The table lists the volume per atom and density of 13 crystals that contain germanium, calculated with MACE-MPA-0 in MACE. The mean atomic mass follows from the formula alone and does not come from the calculations.

| crystal | structure | volume per atom (Å³) | density (g/cm³) | mean atomic mass (u) |
|---|---|---|---|---|
| SiGe3 | Pmn2_1 | 22.64 | 4.510 | 61 |
| Li4Zr2SiGeO10 | P-4m2 | 11.60 | 3.744 | 26 |
| Mg3Si2GeAs6 | P31m | 25.72 | 3.504 | 54 |
| Ru2SiGe | P2_1 | 13.95 | 9.015 | 76 |
| Pd5Ru2Si2Ge2 | P3m1 | 15.46 | 9.134 | 85 |
| Hf4SiGeSn2O16 | Pmmm | 11.68 | 7.749 | 55 |
| NiPtSiGe | P2_1/m | 14.56 | 10.110 | 89 |
| SrGe6N8 | Imm2 | 14.13 | 4.980 | 42 |
| Hf2Ge | I4/mcm | 19.36 | 12.282 | 143 |
| PdRuGe2 | Pmn2_1 | 15.68 | 9.338 | 88 |
| HfGeO4 | I-4m2 | 12.61 | 6.914 | 53 |
| Li9Ge4 | P6_3/mmc | 15.86 | 2.844 | 27 |
| Ta2Si3Ge | Amm2 | 15.03 | 9.551 | 86 |

The density is highest for Hf2Ge and lowest for Li9Ge4. A higher density generally goes with a higher mean atomic mass, although not in every case. The tendency does not hold for SrGe6N8 and Mg3Si2GeAs6. Although SrGe6N8 has a higher density, 4.980 g/cm³ compared with 3.504 g/cm³, its mean atomic mass of 42 u is lower than the 54 u of Mg3Si2GeAs6. The lower density of Mg3Si2GeAs6 relative to SrGe6N8 arises despite its heavier atoms. It follows from the larger space each atom occupies. The volume per atom is 25.72 Å³ for Mg3Si2GeAs6, compared with 14.13 Å³ for SrGe6N8. As density equals mean atomic mass over volume per atom, this explains the result.